Maximum zone-centre phonon frequency without LO shift and minimum optical phonon frequency of crystals of space group P6_3/mmc that contain bismuth

Below are 6 crystals of space group P6_3/mmc that contain bismuth with their maximum zone-centre phonon frequency without LO shift and minimum optical phonon frequency. The values come from PBEsol calculations run in the unnamed plane-wave code. No calculation lies behind the mean atomic mass. It follows directly from the formula.

| crystal | max. phonon at Γ, no LO shift (cm⁻¹) | min. optical phonon at Γ (cm⁻¹) | mean atomic mass (u) |
|---|---|---|---|
| RbBiTe2 | 137.08 | 22.6 | 137.41 |
| Na3Bi | 183.34 | 32.9 | 69.49 |
| AlBiO3 | 808.97 | 53.7 | 56.79 |
| Sc2BiP | 337.10 | 51.7 | 82.47 |
| ZrBi | 187.52 | 67.0 | 150.10 |
| Pt2Bi3 | 129.03 | 27.2 | 203.42 |

- The minimum optical phonon frequency is highest for ZrBi, at 67.0 cm⁻¹, and lowest for RbBiTe2, at 22.6 cm⁻¹.
- In most pairs of crystals, the one with the higher minimum optical phonon frequency also has the higher maximum zone-centre phonon frequency without LO shift.
- ZrBi and AlBiO3 go against this. Although ZrBi has the higher minimum optical phonon frequency of the two (67.0 cm⁻¹ and 53.7 cm⁻¹), its maximum zone-centre phonon frequency without LO shift of 187.52 cm⁻¹ is lower than the 808.97 cm⁻¹ of AlBiO3.